## Table of crystals of space group R-3m with maximum zone-centre phonon frequency without LO shift, basal-plane phonon-limited resistivity at 300 K, volume per atom and density of states at the Fermi level

This table covers 6 crystals of space group R-3m. For each crystal it gives the maximum zone-centre phonon frequency without LO shift, basal-plane phonon-limited resistivity at 300 K, volume per atom and density of states at the Fermi level. The values come from calculations with PBEsol in the unnamed code.

| crystal | max. phonon at Γ, no LO shift (cm⁻¹) | basal-plane phonon-limited resistivity at 300 K (μΩ cm) | volume per atom (Å³) | DOS at the Fermi level (states/eV per atom) |
|---|---|---|---|---|
| In2SbP | 184 | 31.7 | 23.79 | 0.5 |
| Ga2SbP | 191 | 21.6 | 19.68 | 0.4 |
| ScNbC2 | 696 | 20.5 | 11.47 | 0.2 |
| ZrNbC2 | 681 | 20.1 | 11.79 | 0.3 |
| Al2SbP | 311 | 17.9 | 19.27 | 0.4 |
| NiCu | 298 | 3.1 | 10.76 | 0.8 |

The basal-plane phonon-limited resistivity at 300 K and the volume per atom tend to rise together. There may be exceptions. Compare ScNbC2 with Al2SbP. ScNbC2 has a basal-plane phonon-limited resistivity at 300 K of 20.5 μΩ cm, Al2SbP one of 17.9 μΩ cm. Still, ScNbC2 has a smaller volume per atom, with 11.47 Å³ against 19.27 Å³. In2SbP has the highest basal-plane phonon-limited resistivity at 300 K, with 31.7 μΩ cm. NiCu has the lowest, with 3.1 μΩ cm. 3 crystals in the table contain phosphorus. Their mean basal-plane phonon-limited resistivity at 300 K is 23.7 μΩ cm. The mean for the others is 14.6 μΩ cm.